**Data set: change in volume per atom, gap between filled and empty levels and distance to the site's neighbours of point defects in crystals that contain zirconium**

This data set lists the change in volume per atom, gap between filled and empty levels and distance to the site's neighbours of 10 point defects in crystals that contain zirconium. All values were calculated with PBEsol in Quantum ESPRESSO.

```
crystal     crystal structure                                                             defect  change in volume (%)  gap between filled and empty levels (eV)  mean distance to neighbours (Å)
ZrPtSi                   Pnma                                                             25% Ir                  -0.5                                     0.000                             2.45
Zr2TiPb3O9                 Pm                                                            11.1% P                   7.7                                     0.000                             2.77
Zr3HfO8                 I-42m                                         Ta-doped, cell of 24 atoms                  -0.5                                     0.000                             2.00
ZrSiC2                   P3m1                                                            11.1% V                  -2.2                                     0.000                             1.93
ZrNiSn                  I-4m2  Al-doped, −1% biaxial strain in the (001) plane, cell of 24 atoms                  -0.2                                     0.000                             2.58
ZrHfO4                 I4_1/a                                                            12.5% N                   2.6                                     0.390                             2.14
Zr3Ge3N8                   R3                                         Hf-doped, cell of 28 atoms                  -0.2                                     2.225                             2.09
ZrTiO4                   Pnc2                                         Hf-doped, cell of 24 atoms                   0.0                                     3.181                             2.08
SrZrO3                   Pnma                                         Pb-doped, cell of 40 atoms                   0.2                                     3.446                             2.75
ZrHf3O8                  Pmm2                                         Si-doped, cell of 24 atoms                  -1.0                                     4.043                             1.69
```

There is no discernible trend connecting distance to the site's neighbours with gap between filled and empty levels in this set.